# Crystals that contain sulfur: effective electron mass and minimum direct gap

Below are LDA+SOC results for 10 crystals that contain sulfur. The calculations were run in GPAW 26.7.0 and give the effective electron mass and minimum direct gap of each crystal. Before these calculations, all structures had been relaxed with r2SCAN+D3(BJ).

```
crystal  structure  electron mass (mₑ)  minimum direct gap (eV)
ZrHfS4        P3m1               0.672                     1.42
Li2S        rutile               0.467                     2.56
HfPtS4        P3m1               0.542                     1.24
Ga2TeS         R3m               0.281                     0.40
TiSnS4        P3m1               0.829                     0.44
H2S         P4_2nm               0.352                     4.19
SO2           Aea2               2.475                     3.24
Na2S        rutile               0.286                     1.79
HfSnS4        P3m1               0.557                     1.62
Cs2S        rutile               0.373                     0.94
```

Knowing the minimum direct gap of a crystal in this table does not help predict its effective electron mass. The minimum direct gap of H2S is the largest in this set, at 4.19 eV. At the other end, Ga2TeS has a minimum direct gap of 0.40 eV.